## Screening results: volume per atom and density for crystals of space group Pm that contain selenium

For this screening we calculated the volume per atom and density of 9 crystals of space group Pm that contain selenium using MACE-MPA-0+D3(BJ) as implemented in MACE, and the results are collected in the table. The mean atomic mass in the table is not a calculated result but follows directly from each formula.

```
crystal         volume per atom (Å³)  density (g/cm³)  mean atomic mass (u)
WMoSeS3                        18.39             6.85                    76
W3MoTe3SeS4                    20.38             8.40                   103
W4Se7S                         20.44             8.94                   110
HfSnSe2S2                      23.84             6.03                    87
Zn2CdHgSe3S                    24.89             5.94                    89
Zn3CdTe2Se2                    26.89             5.57                    90
Al5Ga2InTe3Se5                 27.42             4.42                    73
Cd8TeSe3S4                     27.73             5.21                    87
Sb8Te5SeS6                     28.50             5.49                    94
```

Among these crystals, W4Se7S has the highest density, at 8.94 g/cm³, while Al5Ga2InTe3Se5 has the lowest density, at 4.42 g/cm³. On the whole, the volume per atom and the density run against each other: where the volume per atom is larger, the density tends to be lower. Compare W4Se7S with WMoSeS3: the volume per atom is larger for W4Se7S (20.44 Å³ against 18.39 Å³), while the density is higher (8.94 g/cm³ against 6.85 g/cm³). For W4Se7S the volume per atom is larger than for WMoSeS3, yet the density is higher. Heavier atoms explain this: 110 u on average for W4Se7S against 76 u for WMoSeS3. Averaged over the 3 crystals that contain tungsten, the density is 8.06 g/cm³. For the others it is 5.44 g/cm³.